# Crystals that contain sodium and their calculated formation energy, bulk modulus and elastic constant C11

UPET calculations at the PET-OMAD-S level were carried out for 7 crystals that contain sodium, and the resulting formation energy, bulk modulus and elastic constant C11 are tabulated below.

```
crystal     structure  formation energy (eV/atom)  bulk modulus (GPa)  C11 (GPa)
Na2CdSnTe4      I-42m                      -0.499               22.50      28.00
KNaAl2Te4        I422                      -0.697               21.65      33.25
NaLiHgTe2       P-4m2                      -0.520               28.95      47.22
Na3SI           Pm-3m                      -1.150               20.41      47.86
NaGaSi         P4/nmm                      -0.037               36.24      55.38
NaScTeS           R3m                      -1.444               43.03      89.50
NaLiSc2Se4     P4/mmm                      -1.457               61.27     122.14
```

- Of all entries, the bulk modulus is highest for NaLiSc2Se4 (61.27 GPa) and lowest for Na3SI (20.41 GPa).
- The elastic constant C11 is mostly higher where the bulk modulus is higher.
- An exception is formed by Na2CdSnTe4 and Na3SI: the bulk modulus of Na2CdSnTe4 (22.50 GPa) is higher than that of Na3SI (20.41 GPa), yet its elastic constant C11 (28.00 GPa) is lower than that of Na3SI (47.86 GPa).